We calculated the minimum direct gap and electron affinity of 9 films with (100) faces with HSE06, using VASP, and collected the results in the table below. For the structures, we relied on a prior relaxation with PBEsol.

<table>
<tr><th>crystal</th><th>crystal structure</th><th>film</th><th>minimum direct gap (eV)</th><th>electron affinity (eV)</th></tr>
<tr><td>Al5As4P(100)</td><td>I-4m2</td><td>6.0 Å</td><td>1.1</td><td>4.98</td></tr>
<tr><td>Hg5TeSe4(100)</td><td>I-4m2</td><td>8.8 Å</td><td>1.2</td><td>4.44</td></tr>
<tr><td>Mg3ZnSnO5(100)</td><td>–</td><td>9 Å, Sn at the surface</td><td>2.2</td><td>4.36</td></tr>
<tr><td>Al6SbAsP4(100)</td><td>–</td><td>8 Å, Sb at the surface</td><td>2.3</td><td>4.08</td></tr>
<tr><td>Ga5Sb3AsN(100)</td><td>–</td><td>8 Å, N at the surface</td><td>1.4</td><td>3.73</td></tr>
<tr><td>In3Sb2As(100)</td><td>I-4m2</td><td>4.5 Å</td><td>1.5</td><td>3.64</td></tr>
<tr><td>ZnCd2Te3(100)</td><td>I-4m2</td><td>9.0 Å</td><td>2.3</td><td>3.35</td></tr>
<tr><td>MgH2(100)</td><td>rutile</td><td>6.7 Å</td><td>4.6</td><td>2.39</td></tr>
<tr><td>RbLiSe(100)</td><td>P4/nmm</td><td>20.5 Å</td><td>3.1</td><td>1.54</td></tr>
</table>

The largest minimum direct gap in the table belongs to MgH2(100) (4.6 eV), and the smallest to Al5As4P(100) (1.1 eV). As a rule of thumb for this table, the larger the minimum direct gap, the smaller the electron affinity, although the trend is not strict. The trend does not hold for Mg3ZnSnO5(100) and Ga5Sb3AsN(100). The minimum direct gap is 2.2 eV for Mg3ZnSnO5(100) and 1.4 eV for Ga5Sb3AsN(100), while the electron affinity is 4.36 eV for Mg3ZnSnO5(100), which is larger than the 3.73 eV of Ga5Sb3AsN(100). The 4 crystals that contain arsenic have a mean minimum direct gap of 1.6 eV, compared with 2.7 eV for the others.